Calculations with AM05 in VASP 6.6.1 provide the density, volume per atom and minimum direct gap of the 7 crystals of space group Cm compiled below.

```
crystal,density (g/cm³),volume per atom (Å³),minimum direct gap (eV)
SnPb2SeS2,7.205,26.0,0.2
In2SiGeO7,5.323,12.5,2.5
Sc2Sn2Se5,5.238,25.4,1.0
Al2GaInN4,5.148,11.9,1.8
Y2Sc3AlN6,4.883,12.0,0.4
Ga2SiGeO7,4.788,11.1,2.8
Al2SiGeO7,3.819,10.5,3.8
```

With 26.0 Å³, SnPb2SeS2 shows the largest volume per atom of the crystals listed, whereas Al2SiGeO7 shows the smallest volume per atom, 10.5 Å³. For the majority of entries, a larger volume per atom is accompanied by a higher density. Comparing Sc2Sn2Se5 with In2SiGeO7 gives a counterexample. The volume per atom of Sc2Sn2Se5 (25.4 Å³) exceeds that of In2SiGeO7 (12.5 Å³), while the density of Sc2Sn2Se5 (5.238 g/cm³) is lower than that of In2SiGeO7 (5.323 g/cm³). The density follows from the mean atomic mass in u divided by the volume per atom in Å³, multiplied by 1.6605 to convert to g/cm³. The mean volume per atom is 11.4 Å³ among the 3 crystals that contain germanium and 18.8 Å³ among the remainder.